These are my MACE-MPA-0+D3(BJ) results from MACE for 8 films that contain phosphorus, listing the mean nearest-neighbour distance and surface energy of each.

```json
[
  {"crystal": "SrCaPCl(110)", "crystal structure": "P4/mmm", "film": "6.1 Å", "mean nearest-neighbour distance (Å)": 2.874, "surface energy (J/m²)": 0.50},
  {"crystal": "TaAsP(100)", "crystal structure": "C2/m", "film": "12.0 Å", "mean nearest-neighbour distance (Å)": 2.526, "surface energy (J/m²)": 2.00},
  {"crystal": "TaNbP2(010)", "crystal structure": "Pc", "film": "4.7 Å", "mean nearest-neighbour distance (Å)": 2.470, "surface energy (J/m²)": 2.63},
  {"crystal": "NbP(110)", "crystal structure": "I4_1md", "film": "7.1 Å", "mean nearest-neighbour distance (Å)": 2.440, "surface energy (J/m²)": 2.67},
  {"crystal": "Al2InAsP2(010)", "crystal structure": "Imm2", "film": "12.0 Å", "mean nearest-neighbour distance (Å)": 2.394, "surface energy (J/m²)": 1.05},
  {"crystal": "AlP(110)", "crystal structure": "zinc blende", "film": "9.7 Å", "mean nearest-neighbour distance (Å)": 2.323, "surface energy (J/m²)": 1.13},
  {"crystal": "AsP(11-20)", "crystal structure": "R3m", "film": "5.4 Å", "mean nearest-neighbour distance (Å)": 2.288, "surface energy (J/m²)": 0.82},
  {"crystal": "BP(110)", "crystal structure": "zinc blende", "film": "8.0 Å", "mean nearest-neighbour distance (Å)": 1.896, "surface energy (J/m²)": 2.20}
]
```

In this set, the mean nearest-neighbour distance and the surface energy don't seem to be connected in any obvious way. I get the largest mean nearest-neighbour distance for SrCaPCl(110), 2.874 Å, and the smallest mean nearest-neighbour distance for BP(110), 1.896 Å.